## Table of mean nearest-neighbour distances for crystals of space group Pm

Ran 15 crystals of space group Pm in LAMMPS with rigid-ion Morse. The table lists the resulting mean nearest-neighbour distances. The mean atomic mass column comes from the formula, not from the calculations.

```
crystal,mean atomic mass (u),mean nearest-neighbour distance (Å)
Mg2GeSnO6,34,1.9015
Li4MgZnSiGeO8,22,1.7801
ZrGe3O8,36,1.7978
BaCaZr2O6,46,2.2158
TiSi2SnO8,29,1.8279
ZrSi2GeO8,29,1.8120
MgZn7O8,38,1.9622
ZrGeSn2O8,44,1.9821
Zn3CoO4,40,1.9632
CaZn3O4,38,1.9874
MgZn3O4,36,1.9635
ZrSiGe2O8,33,1.8525
MgZnO2,30,1.9682
Mg3Zn5O8,33,1.9521
ZrSiGeSnO8,37,1.8838
```

Crystals with a higher mean atomic mass mostly have a larger mean nearest-neighbour distance too. Not without exceptions. One case that does not fit: ZrSiGeSnO8 against MgZnO2. The mean atomic mass of ZrSiGeSnO8 is higher (37 u against 30 u). Its mean nearest-neighbour distance is smaller (1.8838 Å against 1.9682 Å). Largest value of mean nearest-neighbour distance is for BaCaZr2O6 (2.2158 Å). Smallest is for Li4MgZnSiGeO8 (1.7801 Å).